Calculations with PBEsol in the unnamed code gave the volume per atom and band gap of 11 crystals of space group Cm that contain oxygen. These values are collected in the table.

| crystal | volume per atom (Å³) | band gap (eV) |
|---|---|---|
| Sc4In2O9 | 11.40 | 2.78 |
| ScGa2InO6 | 11.61 | 2.39 |
| Ba2Sr2CaO5 | 17.72 | 2.33 |
| TaNbO5 | 13.83 | 2.12 |
| PbSb2S3O3 | 18.75 | 1.71 |
| NbVO5 | 12.97 | 1.68 |
| Zn4Cd3SnO8 | 13.72 | 0.67 |
| MgZn4Cd3O8 | 13.23 | 0.44 |
| CdSn5O6 | 16.70 | 0.43 |
| NbW3O8 | 12.28 | 0.00 |
| TiTaV2O8 | 11.98 | 0.00 |

Sorting by the band gap does not sort the volume per atom in any clear way.